Listed are 7 crystals that contain bismuth with their band gap and effective electron mass, as calculated in VASP 6.6.1 with r2SCAN+rVV10. Relaxation of the structures had been done with PBEsol, ahead of the calculations listed here. The mean atomic mass came from the formula, not from the calculations.

```
crystal             mean atomic mass (u)  band gap (eV)  electron mass (mₑ)
Pb7Bi4Se13 (C2/m)                    138           0.70                 0.2
BiSbTe3 (Pnma)                       143           0.48                 0.2
LuAl2BiO6 (P4/mmm)                    53           2.94                 0.4
LuGa2BiO6 (P-3m1)                     62           2.05                 0.4
ScBiO3 (Cc)                           60           3.03                 0.5
BaHfBi2O6 (R32)                       83           0.90                 0.6
NaTi2BiO6 (P4/mmm)                    42           2.39                 0.7
```

The largest band gap was found for ScBiO3, at 3.03 eV. The smallest band gap was that of BiSbTe3, at 0.48 eV. Where the band gap was larger, the mean atomic mass was mostly lower. ScBiO3 and NaTi2BiO6 did not fit the tendency. ScBiO3 had the larger band gap, 3.03 eV against 2.39 eV, and still the higher mean atomic mass, 60 u against 42 u.